### Films that contain copper: work function and surface energy

In this experiment 12 films that contain copper were calculated with PBEsol in GPAW, and their work function and surface energy are set out below.

```json
[
  {"crystal": "Al2Cu(10-10)", "crystal structure": "CdI2 type", "film": "9.8 Å", "work function (eV)": 4.20, "surface energy (J/m²)": 1.23},
  {"crystal": "Co2Cu(001)", "crystal structure": "P2/m", "film": "18.2 Å", "work function (eV)": 5.02, "surface energy (J/m²)": 1.96},
  {"crystal": "TlCu2S2(101)", "crystal structure": "I4/mmm", "film": "7.1 Å", "work function (eV)": 5.31, "surface energy (J/m²)": 0.44},
  {"crystal": "CuAu2(0001)", "crystal structure": "P-3m1", "film": "6.6 Å", "work function (eV)": 4.90, "surface energy (J/m²)": 0.81},
  {"crystal": "Al2CuAg(110)", "crystal structure": "P4mm", "film": "4.0 Å", "work function (eV)": 4.41, "surface energy (J/m²)": 1.22},
  {"crystal": "CuIr(11-20)", "crystal structure": "WC type", "film": "6.6 Å", "work function (eV)": 4.84, "surface energy (J/m²)": 2.54},
  {"crystal": "CuRu(10-10)", "crystal structure": "R-3m", "film": "4.5 Å", "work function (eV)": 4.70, "surface energy (J/m²)": 2.46},
  {"crystal": "Al2CuAu(001)", "crystal structure": "P2_1/m", "film": "12.6 Å", "work function (eV)": 4.64, "surface energy (J/m²)": 1.59},
  {"crystal": "CoCuSn(11-20)", "crystal structure": "P6_3/mmc", "film": "6.4 Å", "work function (eV)": 4.61, "surface energy (J/m²)": 1.14},
  {"crystal": "Al3Cu(10-10)", "crystal structure": "P-3m1", "film": "9.6 Å", "work function (eV)": 4.09, "surface energy (J/m²)": 0.77},
  {"crystal": "NiCu3(010)", "crystal structure": "C2/m", "film": "6.3 Å", "work function (eV)": 4.58, "surface energy (J/m²)": 2.09},
  {"crystal": "CuPdSn2(010)", "crystal structure": "Pnnm", "film": "10.6 Å", "work function (eV)": 4.37, "surface energy (J/m²)": 1.07}
]
```

The work function ranges from 4.09 eV for Al3Cu(10-10) to 5.31 eV for TlCu2S2(101). The work function and the surface energy show no evident connection here. For CoCuSn(11-20) and NiCu3(010) the work function is nearly equal (4.61 eV, 4.58 eV), while the surface energy differs markedly (1.14 J/m², 2.09 J/m²).